Survey of minimum direct gap, density and volume per atom in crystals that contain hafnium

For 12 crystals that contain hafnium, the minimum direct gap, density and volume per atom were calculated with r2SCAN in VASP 6.6.1. The results follow. The mean atomic mass is not a computed result. It follows from the chemical formula.

```
crystal,structure,minimum direct gap (eV),mean atomic mass (u),density (g/cm³),volume per atom (Å³)
HfTiO4,P4/mmm,1.8,48.4,8.06,9.97
ZrHf2Ge2O10,R3m,2.5,50.2,8.28,10.08
ZrHfSiGeO8,P-1,2.1,41.5,6.51,10.60
HfTi2SnO8,P2,3.5,43.4,5.70,12.64
MgHfO3,cubic perovskite,1.9,50.2,6.33,13.16
Mg2ZrHfO6,Fm-3m,1.5,41.4,5.14,13.39
HfWO5,C2/m,2.5,63.2,7.45,14.08
Y2Hf2O7,C2/m,5.1,58.8,6.07,16.09
Hf4NiPt3Ge4,R3m,1.5,137.4,12.33,18.50
ZrHfTiSiSe8,I-4,0.5,81.5,5.99,22.60
Zr2HfTiS8,C2/m,0.4,55.4,4.07,22.60
Ca2HfSe4,I4/mmm,0.7,82.1,4.88,27.90
```

Of all entries, Ca2HfSe4 has the largest volume per atom, at 27.90 Å³. HfTiO4 has the smallest, at 9.97 Å³. Where the mean atomic mass is higher, the volume per atom is mostly larger too.

An exception is ZrHf2Ge2O10. With a higher mean atomic mass than Mg2ZrHfO6 (50.2 u and 41.4 u), it has the smaller volume per atom (10.08 Å³ and 13.39 Å³). Another case concerns HfTiO4 and ZrHfSiGeO8. The mean atomic mass is higher for HfTiO4 (48.4 u versus 41.5 u), and yet the volume per atom of HfTiO4 (9.97 Å³) is smaller than that of ZrHfSiGeO8 (10.60 Å³). For the 8 entries that contain oxygen, the mean volume per atom comes to 12.50 Å³. For the rest it is 22.90 Å³.